Fermi velocities of crystals that contain yttrium

For 11 crystals that contain yttrium, Fermi velocities as calculated with PBEsol using Elk 10.4.9. Mean atomic mass: from the formula, not from the calculations.

```
crystal   structure  mean Fermi velocity (×10⁵ m/s)  mean atomic mass (u)
YS        rock salt                           8.953                 60.48
YAl3     Cu3Au type                           7.899                 42.46
YBi       rock salt                           7.529                148.94
YPbBi2       P4/mmm                           7.250                178.52
YSn3     Cu3Au type                           7.182                111.26
YAu       CsCl type                           6.091                142.94
YAg2         I4/mmm                           5.811                101.55
YRh       CsCl type                           4.881                 95.91
YIr       CsCl type                           4.653                140.56
YTaPt2         Amm2                           3.508                165.00
YMg       CsCl type                           2.928                 56.61
```

Between Fermi velocity and mean atomic mass there is no clear trend in these data. YS tops the table in Fermi velocity with 8.953 ×10⁵ m/s, and YMg comes last with 2.928 ×10⁵ m/s.